## Minimum direct gaps for crystals of space group P3m1 that contain sulfur

This page collects calculated minimum direct gaps for 8 crystals of space group P3m1 that contain sulfur. The calculations used r2SCAN+D3(BJ) as implemented in VASP. Before these calculations, all structures had been relaxed with PBEsol. Unlike the other columns, the mean atomic mass needs no calculation and follows from the formula.

```
crystal	mean atomic mass (u)	minimum direct gap (eV)
Cd5SnSe4S2	88	1.13
Cd2HgSeS2	95	0.44
Zn8SeS7	52	2.24
MgCdSeS	62	2.28
CdHgSeS	106	0.28
ZnCdSeS	72	1.76
Cd6Te2SeS3	92	0.29
Zn2TeS	73	0.76
```

Sorting by minimum direct gap roughly reverses the order by mean atomic mass: a larger minimum direct gap mostly goes with a lower mean atomic mass. Cd5SnSe4S2 and Zn2TeS break the pattern. Cd5SnSe4S2 has the larger minimum direct gap, 1.13 eV to 0.76 eV, but its mean atomic mass is higher, 88 u to 73 u. MgCdSeS has the largest minimum direct gap, at 2.28 eV. CdHgSeS has the smallest, at 0.28 eV.

These calculations say nothing about whether each crystal can be made. Some of them have never been more than hypothetical.